The formation energy, bulk modulus, mean nearest-neighbour distance and maximum zone-centre phonon frequency without LO shift of 11 crystals of three elements are listed in the table below. All values were calculated with PBEsol in the unnamed code.

```
crystal,structure,formation energy (eV/atom),bulk modulus (GPa),mean nearest-neighbour distance (Å),"max. phonon at Γ, no LO shift (cm⁻¹)"
GaIn3Sb4,Amm2,-0.0706,44,2.7394,193.76
WMoC,R3m,-0.0978,319,2.1078,675.18
AlNiRh,P3m1,-0.3554,198,2.4642,389.22
Zn2Cd3Te5,R3m,-0.3718,44,2.7108,185.83
WMoN2,Pmm2,-0.3991,390,2.1627,585.61
MgPb2S3,P-3m1,-0.8217,65,2.7961,278.50
ThBiSe,P4/nmm,-1.1349,81,2.9918,158.39
Ta3V2N5,P-6m2,-1.2915,353,2.1442,656.05
Sr2NF,Fd-3m,-1.9242,62,2.5982,452.52
TaMoO4,Cmmm,-2.2828,269,1.9956,709.76
LiAlO2,R-3m,-2.7940,148,1.9613,715.59
```

The mean nearest-neighbour distance is largest for ThBiSe (2.9918 Å) and smallest for LiAlO2 (1.9613 Å). Crystals with a larger mean nearest-neighbour distance tend to have a lower maximum zone-centre phonon frequency without LO shift. An exception to this tendency is provided by MgPb2S3 and Zn2Cd3Te5: MgPb2S3 has the larger mean nearest-neighbour distance of the two (2.7961 Å against 2.7108 Å), yet its maximum zone-centre phonon frequency without LO shift (278.50 cm⁻¹) is higher than that of Zn2Cd3Te5 (185.83 cm⁻¹).